# Elastic constant C44, minimum optical phonon frequency and shear modulus of crystals of three elements

I used SevenNet with SevenNet-l3i5 to calculate the elastic constant C44, minimum optical phonon frequency and shear modulus of 10 crystals of three elements, and the table lists the results.

<table>
<tr><th>crystal</th><th>C44 (GPa)</th><th>min. optical phonon at Γ (cm⁻¹)</th><th>shear modulus (GPa)</th></tr>
<tr><td>LiCuI2 (P4/mmm)</td><td>17</td><td>-49.07</td><td>11.5</td></tr>
<tr><td>Eu2TeSe (R-3m)</td><td>29</td><td>62.29</td><td>20.8</td></tr>
<tr><td>Al2SnC2 (P-3m1)</td><td>4</td><td>-148.51</td><td>27.0</td></tr>
<tr><td>PdPtSi (half-Heusler)</td><td>32</td><td>151.67</td><td>36.6</td></tr>
<tr><td>ZnSnO3 (R32)</td><td>45</td><td>80.25</td><td>48.6</td></tr>
<tr><td>Hf2SN2 (P6_3/mmc)</td><td>62</td><td>45.59</td><td>62.5</td></tr>
<tr><td>AlInMo6 (Pm-3)</td><td>52</td><td>109.95</td><td>70.2</td></tr>
<tr><td>AlIn3O6 (R3)</td><td>67</td><td>129.66</td><td>71.7</td></tr>
<tr><td>Co2NiRu2 (R3m)</td><td>66</td><td>55.70</td><td>76.7</td></tr>
<tr><td>VW2N3 (R32)</td><td>98</td><td>68.28</td><td>121.8</td></tr>
</table>

The table shows a general trend of higher shear moduli in crystals with higher elastic constants C44. The tendency does not hold for LiCuI2 and Al2SnC2. The elastic constant C44 is 17 GPa for LiCuI2 and 4 GPa for Al2SnC2, so it is higher for LiCuI2, whereas the shear modulus of LiCuI2 (11.5 GPa) is lower than that of Al2SnC2 (27.0 GPa). The phonon frequencies are tabulated below. By the usual convention, a negative value marks an imaginary frequency, which indicates that the structure is not stable in this arrangement.